Crystals of space group P2_1/m: calculated volumes per atom

The table lists the volumes per atom of 7 crystals of space group P2_1/m, calculated with LDA in VASP 6.6.1. The mean atomic mass is not a calculated result but follows directly from the formula.

```
crystal,volume per atom (Å³),mean atomic mass (u)
HfTe3,27.1,140.3
MoTe2,24.0,117.0
AlAu,16.5,112.0
CaSb2,26.3,94.5
ZrSe3,22.1,82.0
Ga,17.4,69.7
TiNi,12.9,53.3
```

Of the crystals listed, HfTe3 has the largest volume per atom (27.1 Å³) and TiNi the smallest (12.9 Å³). As a tendency, the volume per atom is larger for the crystals with a higher mean atomic mass. AlAu does not follow this tendency: its mean atomic mass is higher than that of ZrSe3 (112.0 u compared with 82.0 u), yet its volume per atom is smaller (16.5 Å³ compared with 22.1 Å³).